Computed gap between filled and empty levels, defect formation energy and maximum shift of a host atom of point defects in crystals that contain oxygen

The table below lists the gap between filled and empty levels, defect formation energy and maximum shift of a host atom of 9 point defects in crystals that contain oxygen, all calculated with PBE+D3(BJ) in the unnamed plane-wave code.

```
crystal	crystal structure	defect	gap between filled and empty levels (eV)	defect formation energy (eV)	max. shift of a host atom (Å)
NbI2O	C2	O vacancy, cell of 31 atoms	0.00	5.207	0.3
ZnSn3O4	Pmm2	Zn-on-Sn antisite (site 2 of 2), cell of 32 atoms	0.92	0.825	0.0
Te6Br2O11	Cmcm	O interstitial, cell of 39 atoms	0.96	2.110	0.2
MgSn5O6	Cm	O vacancy (site 2 of 3), cell of 35 atoms	0.22	4.263	0.1
Bi2SeO5	Aem2	O interstitial, cell of 33 atoms	2.89	-0.328	0.5
WMoO4	P-6m2	Mo vacancy, cell of 23 atoms	0.00	6.031	0.1
MgSnO2	Pm	Sn interstitial, cell of 25 atoms	0.32	1.542	0.3
Bi2SO5	Aem2	O interstitial, cell of 33 atoms	1.96	0.910	0.4
NiO2	P-3m1	O vacancy, cell of 26 atoms	0.56	0.587	0.0
```

Broadly speaking, crystals whose defect formation energy is higher mostly have a smaller gap between filled and empty levels. This does not hold for the O interstitial in Te6Br2O11 and the O vacancy in NiO2. The defect formation energy of the O interstitial in Te6Br2O11 is higher (2.110 eV against 0.587 eV), but its gap between filled and empty levels of 0.96 eV is larger than the 0.56 eV of the O vacancy in NiO2.